# Crystals that contain aluminium and their band gaps

The band gaps shown here for 9 crystals that contain aluminium were not measured but calculated, with TASK as implemented in GPAW 26.7.0. The crystal structures had been relaxed beforehand with LDA. The column for the mean atomic mass was determined by the formula of each compound, not by the calculations.

| crystal | structure | band gap (eV) | mean atomic mass (u) |
|---|---|---|---|
| AlIn2SbAs2 | Imm2 | 1.2 | 88.0 |
| AlGa2InAs4 | Cm | 1.8 | 72.6 |
| AlInP2 | Pmc2_1 | 2.3 | 50.9 |
| Al2GaInP4 | Pm | 2.1 | 45.3 |
| InAlN2 | P3m1 | 2.0 | 42.5 |
| GaAlP2 | Pmc2_1 | 2.2 | 39.7 |
| Ca2TaAlO6 | I4/m | 5.2 | 38.4 |
| Ga3AlN4 | P-43m | 3.8 | 36.5 |
| GaAlN2 | P3m1 | 4.4 | 31.2 |

The band gap and the mean atomic mass tended to move in opposite directions: where the band gap was larger, the mean atomic mass was usually lower. A comparison of AlInP2 and InAlN2 gave a contrary result: AlInP2 had a larger band gap (2.3 eV, against 2.0 eV for InAlN2), but its mean atomic mass was higher (50.9 u, against 42.5 u).